The following 12 crystals that contain iron are listed with their net spin moment per atom, Fermi velocity and mean nearest-neighbour distance, as calculated with PBEsol in the program CP2K 2026.2.

\begin{tabular}{lrrr}
\hline
crystal & net moment per atom (μB) & mean Fermi velocity (×10⁵ m/s) & mean nearest-neighbour distance (Å) \\
\hline
Fe3Pt (Cu3Au type) & 2.139 & 3.2 & 2.6097 \\
FePd (P4/mmm) & 1.663 & 4.9 & 2.6544 \\
Fe2NiPt (Pmmm) & 1.654 & 4.2 & 2.4984 \\
FePd (R-3m) & 1.606 & 3.9 & 2.6497 \\
FeSe (NiAs type) & 1.208 & 3.0 & 2.4947 \\
FeRu (R-3m) & 1.032 & 4.2 & 2.5861 \\
AlFePtRh (Pmmm) & 0.963 & 2.9 & 2.6264 \\
Fe2PBr (R3m) & 0.824 & 1.4 & 2.1910 \\
GaFe (CsCl type) & 0.362 & 2.7 & 2.4805 \\
TiFeSb (half-Heusler) & 0.308 & 2.2 & 2.5705 \\
AlFe2W (Heusler) & 0.222 & 1.9 & 2.5089 \\
FeCoB2 (Amm2) & 0.201 & 2.0 & 1.9576 \\
\hline
\end{tabular}

On the whole, the Fermi velocity and the net spin moment per atom rise together: where the Fermi velocity is higher, the net spin moment per atom is mostly larger too. One counterexample is FeRu, whose Fermi velocity of 4.2 ×10⁵ m/s is higher than that of Fe3Pt (3.2 ×10⁵ m/s), although its net spin moment per atom, 1.032 μB, is smaller than the 2.139 μB of Fe3Pt. Among these crystals, the Fermi velocity is highest for FePd (P4/mmm) and lowest for Fe2PBr, at 4.9 ×10⁵ m/s and 1.4 ×10⁵ m/s respectively.